For 11 crystals that contain silicon, the formation energy, mean nearest-neighbour distance and density were computed at the PBE level with SIESTA. The values are given in the table. The column for mean atomic mass followed from the composition alone and did not depend on the calculations. Whether every crystal considered here can be synthesised was not addressed by these calculations, and some of them are known only in theory.

```
crystal	structure	mean atomic mass (u)	formation energy (eV/atom)	mean nearest-neighbour distance (Å)	density (g/cm³)
NaCa2LiSi2H2O8	P1	18.5	-2.5326	1.622	2.667
MgSiO3	Cm	20.1	-2.4969	1.762	3.124
NiRu3Si8	R-3m	48.9	-0.2635	2.425	5.454
HfSi2SnS8	Pmmm	50.8	-0.6083	2.389	4.013
Hf2SiSnO8	P-1	52.6	-2.6726	1.933	7.570
Co6PdPtSi8	R3	55.0	-0.4875	2.366	7.702
VRuSi	half-Heusler	60.0	-0.2483	2.478	6.383
CoIrSi2	Pmn2_1	76.8	-0.5697	2.339	9.708
NiPd5SiGe2	Pm	84.9	-0.4800	2.474	9.485
Ni2PtSi	Pmm2	85.1	-0.3373	2.441	11.472
Ta3NiSi4	Pm	89.2	-0.3303	2.427	9.981
```

A higher density was, as a rule, accompanied by a higher mean atomic mass. One deviation concerned NiRu3Si8 and HfSi2SnS8. Although NiRu3Si8 had the higher density, with 5.454 g/cm³ against 4.013 g/cm³, its mean atomic mass (48.9 u) was lower than that of HfSi2SnS8 (50.8 u). Density is the mean atomic mass divided by the volume per atom. For HfSi2SnS8, the volume per atom of 21.03 Å³, against 14.88 Å³ for NiRu3Si8, was large enough to make it the less dense crystal even though its atoms were heavier.